## The bulk modulus, Poisson's ratio, density and volume per atom of crystals that contain gallium

The values in the table below are the bulk modulus, Poisson's ratio, density and volume per atom of 17 crystals that contain gallium, calculated with MACE-MPA-0 using MACE.

| crystal | structure | bulk modulus (GPa) | Poisson's ratio | density (g/cm³) | volume per atom (Å³) |
|---|---|---|---|---|---|
| Ga2Pd3Pt3 | Fmmm | 168.73 | 0.3511 | 14.16 | 15.306 |
| AlGa7Pt4 | P-43m | 92.71 | 0.4087 | 9.97 | 17.981 |
| Mn3GaCo4 | I4/mmm | 181.65 | 0.2658 | 8.15 | 11.971 |
| La2ZnGaNi8 | P-6m2 | 121.19 | 0.3155 | 8.14 | 14.994 |
| Ga3In5Pd4 | P-43m | 70.89 | 0.3915 | 7.92 | 21.111 |
| YGa2BiO6 | R3 | 123.01 | 0.3055 | 7.26 | 12.206 |
| GaIn3As4 | Pm-3m | 65.59 | 0.3120 | 6.60 | 22.450 |
| AlGaBi2 | Pmc2_1 | 44.35 | 0.3295 | 6.47 | 33.043 |
| Ga2InSb3 | R3 | 45.90 | 0.2820 | 5.40 | 31.770 |
| Ba6GaN5 | P6_3/mcm | 47.41 | 0.3430 | 5.24 | 25.426 |
| GaBSbP | P3m1 | 75.80 | 0.2672 | 4.86 | 19.921 |
| GaInAg2S4 | I-42m | 54.95 | 0.3504 | 4.63 | 23.693 |
| GaInTeS | Pm | 23.35 | 0.3081 | 4.61 | 30.978 |
| Ga3SbP2 | P3m1 | 64.60 | 0.2864 | 4.60 | 23.620 |
| Al3GaO6 | R3 | 225.73 | 0.2610 | 4.54 | 9.031 |
| YSc3Ga2N6 | Cm | 112.10 | 0.3275 | 4.46 | 13.877 |
| Al3GaIn4P8 | P3m1 | 78.33 | 0.2998 | 3.78 | 23.581 |

The volume per atom tends to move opposite to the bulk modulus, in the sense that crystals whose bulk modulus is higher mostly have a smaller volume per atom. Not every pair fits, though. Ga2Pd3Pt3 has a bulk modulus of 168.73 GPa and YSc3Ga2N6 one of 112.10 GPa, so Ga2Pd3Pt3 is the one with the higher bulk modulus, and still its volume per atom of 15.306 Å³ is larger than the 13.877 Å³ of YSc3Ga2N6.